We calculated ionisation energy, mean nearest-neighbour distance, band gap and electron affinity for 10 single layers. The method was rev-vdW-DF2. The program was VASP 6.6.1. The results are listed below.

| crystal | ionisation energy (eV) | mean nearest-neighbour distance (Å) | band gap (eV) | electron affinity (eV) |
|---|---|---|---|---|
| PtO2 | 7.2 | 2.0458 | 1.65 | 5.584 |
| Pt2SnSe4S2 | 6.2 | 2.4783 | 1.65 | 4.516 |
| SnS2 | 6.9 | 2.5902 | 1.49 | 5.438 |
| Ga2Se5 | 5.5 | 2.4446 | 1.40 | 4.151 |
| Mg2Al2Se5 | 5.1 | 2.4748 | 1.32 | 3.794 |
| ZrHfSn2S8 | 6.8 | 2.5408 | 1.26 | 5.497 |
| In2Te5 | 5.2 | 2.8358 | 1.05 | 4.114 |
| Bi | 4.3 | 3.0281 | 0.53 | 3.764 |
| LiAgReI6 | 5.8 | 2.7927 | 0.37 | 5.435 |
| TiMnI6 | 5.7 | 2.7698 | 0.34 | 5.318 |

Where the electron affinity is larger, the ionisation energy is usually higher too. ZrHfSn2S8 and SnS2 run against this tendency. The electron affinity of ZrHfSn2S8 is larger, at 5.497 eV against 5.438 eV. Yet its ionisation energy is lower, at 6.8 eV against 6.9 eV. The ionisation energy ranges from 4.3 eV for Bi to 7.2 eV for PtO2. For the 3 crystals that contain sulfur, the ionisation energy averages 6.6 eV. For all others it averages 5.5 eV.